## Computed Young's modulus, elastic constant C12 and mean nearest-neighbour distance of crystals of space group P6_3/mmc

The table below contains 10 crystals of space group P6_3/mmc. For each of them it gives the Young's modulus, elastic constant C12 and mean nearest-neighbour distance, which were calculated with PET-OMat-S using UPET 0.3.1.

```
crystal  Young's modulus (GPa)  C12 (GPa)  mean nearest-neighbour distance (Å)
CsNiCl3                     17       9.44                                 2.66
Ac3Ge                       21      39.00                                 3.51
MgVAs2                      99      41.06                                 2.59
NaNbSe2                     95      54.27                                 2.72
GaInSe3                     42      58.45                                 2.63
Ti2SnB                     188      81.82                                 2.41
Al3Rh                      137     136.75                                 2.52
InCoNi                      87     157.43                                 2.53
CrMoN2                     481     225.34                                 2.07
MoN                        512     227.17                                 2.17
```

Of all crystals in the table, MoN has the highest elastic constant C12 (227.17 GPa) and CsNiCl3 the lowest (9.44 GPa). As a general tendency, the mean nearest-neighbour distance is smaller where the elastic constant C12 is higher. InCoNi and Ti2SnB go against this tendency. The elastic constant C12 of InCoNi (157.43 GPa) is higher than that of Ti2SnB (81.82 GPa), yet its mean nearest-neighbour distance (2.53 Å) is larger than the mean nearest-neighbour distance of Ti2SnB (2.41 Å).